Calculated substitution energy, change in volume per atom and distance to the site's neighbours are given for 7 point defects in crystals that contain nickel, using PBEsol as implemented in the unnamed plane-wave code.

```
crystal	crystal structure	defect	substitution energy (eV)	change in volume (%)	mean distance to neighbours (Å)
FeNi3	Cu3Au type	Pb-doped, cell of 32 atoms	2.19	3.773	2.61
In3Ni2	P-3m1	Au-doped, cell of 30 atoms	0.23	2.053	2.84
Ni3Si	Cu3Au type	Pt-doped, cell of 32 atoms	0.20	1.821	2.52
ZnBe6Ni	R-3m	Fe-doped, cell of 32 atoms	0.12	1.208	2.43
AlNi	CsCl type	Mn-doped, cell of 32 atoms	1.04	0.201	2.48
NiSi2	fluorite	Cu-doped, cell of 48 atoms	-0.45	-0.341	2.46
Ni	fcc	Be-doped, cell of 27 atoms	-0.72	-0.959	2.41
```

We find the lowest substitution energy for Be-doped Ni, -0.72 eV, and the highest for Pb-doped FeNi3, 2.19 eV. Where the substitution energy is higher, the change in volume per atom is usually larger too. An exception is Mn-doped AlNi, whose substitution energy of 1.04 eV exceeds that of Pt-doped Ni3Si (0.20 eV), yet whose change in volume per atom (0.201 %) is smaller than that of Pt-doped Ni3Si (1.821 %). Defect energies are for neutral defects, with atoms exchanged with the pure elements.